**The maximum gap near the Fermi level and maximum atomic spin moment of point defects in crystals that contain aluminium**

For this comparison I took 8 point defects in crystals that contain aluminium and calculated their maximum gap near the Fermi level and maximum atomic spin moment with r2SCAN, using GPAW.

| crystal | crystal structure | defect | max. gap near the Fermi level (eV) | max. spin moment of an atom (μB) |
|---|---|---|---|---|
| AlAs | zinc blende | Nb-doped, cell of 54 atoms | 0.72 | 1.29 |
| Al2O3 | R-3 | Al vacancy (site 3 of 3), cell of 39 atoms | 5.92 | 0.42 |
| YSc3Al2N6 | Cm | 8.33% C | 1.34 | 0.22 |
| Al4SbAs3 | Pmm2 | Sb interstitial, cell of 33 atoms | 0.22 | 0.20 |
| AlN | wurtzite | 4.17% C | 3.62 | 0.20 |
| AlBN2 | P-4m2 | Pb-doped, cell of 32 atoms | 2.37 | 0.12 |
| AlPO4 | C222_1 | Zn-doped, cell of 24 atoms | 5.87 | 0.10 |
| Al2SbAs | P3m1 | As-on-Al antisite (site 6 of 6), cell of 48 atoms | 0.24 | 0.00 |

If I sort the table by maximum gap near the Fermi level, the Al vacancy in Al2O3 comes out on top at 5.92 eV and the Sb interstitial in Al4SbAs3 at the bottom at 0.22 eV. In this table I find no clear connection between the maximum atomic spin moment and the maximum gap near the Fermi level. If I separate the 3 crystals that contain arsenic from the others, their mean maximum gap near the Fermi level comes to 0.39 eV, compared with 3.82 eV.